# Results for films that contain titanium: density of states near the Fermi level and work function

We calculate the density of states near the Fermi level and work function of 11 films that contain titanium with LDA in CP2K, and the table below gives the results. The crystal structures come from an earlier relaxation with r2SCAN.

```
crystal          crystal structure    film  DOS within 0.2 eV of the Fermi level (states/eV per atom)  work function (eV)
TiSb2(101)                  I4/mcm   4.3 Å                                                       0.98               4.770
Ti2Ni2SiGe(010)             P2_1/m   5.5 Å                                                       1.18               4.597
Ti2Ag2SiGe(100)             Pmn2_1   7.6 Å                                                       0.94               4.458
TiAl(101)                   P4/mmm  11.5 Å                                                       1.21               4.441
TiFe(110)                CsCl type   4.1 Å                                                       1.39               4.373
Ti2Mo2CN(010)                 Imm2   8.4 Å                                                       0.82               4.122
Ti3Al2Mo(10-10)              P-3m1  15.4 Å                                                       0.69               4.029
TiAl2(010)                    Pmmn   5.6 Å                                                       0.97               4.010
Ti3CN2(100)                   C2/m   9.0 Å                                                       0.43               3.942
Ti2VMoN2(100)                 Imm2   4.0 Å                                                       0.91               3.816
Ti2GaC(10-10)             P6_3/mmc  13.2 Å                                                       0.56               3.754
```

Sorting the rows by work function shows that the density of states near the Fermi level mostly grows along with it, so a larger work function tends to mean a higher density of states near the Fermi level. The tendency does not hold for TiSb2(101) and TiFe(110). Although TiSb2(101) has the larger work function of the two, 4.770 eV against 4.373 eV, its density of states near the Fermi level of 0.98 states/eV per atom is lower than the 1.39 states/eV per atom of TiFe(110). The 3 crystals that contain carbon have a mean work function of 3.939 eV, the others one of 4.312 eV. TiSb2(101) has the largest work function in the table, 4.770 eV, and Ti2GaC(10-10) has the smallest work function, 3.754 eV.